Values of minimum direct gaps for 16 crystals that contain tungsten follow. They were calculated with PBE in GPAW. All calculations used structures relaxed earlier with rev-vdW-DF2. The mean atomic mass requires no calculation, only the formula.

```
crystal     structure  minimum direct gap (eV)  mean atomic mass (u)
WSiP2O8            Pm                      1.3                 33.49
W3MoTe3Se5       P3m1                      0.2                118.76
WMoS4              Cc                      1.2                 68.01
WMoTe4           C2/m                      1.0                131.70
WSiSb2O8           Pm                      2.2                 48.62
WMoTe4          P-6m2                      0.9                131.70
WMo3Te8          Pmm2                      0.8                124.37
WMoTeSe3         P3m1                      0.9                107.38
WSe2              R3m                      1.6                113.93
WMoSe4          P-6m2                      1.3                 99.28
WMoTe4             Cc                      0.9                131.70
WMoO6          Pmn2_1                      2.1                 46.97
WMoTe3Se         P3m1                      0.7                123.59
WMo3Te5S3          Pm                      1.0                100.49
WSiBi2O8           Pm                      1.9                 63.16
WSiAs2O8           Pm                      2.2                 40.81
```

In most cases a crystal with a higher mean atomic mass has a smaller minimum direct gap. The trend does not hold for WMoTe4 (C2/m) and W3MoTe3Se5. WMoTe4 (C2/m) has the higher mean atomic mass, 131.70 u against 118.76 u, but its minimum direct gap is larger, 1.0 eV against 0.2 eV. For the 5 crystals that contain oxygen, the minimum direct gap averages 1.9 eV. The remaining crystals average 1.0 eV.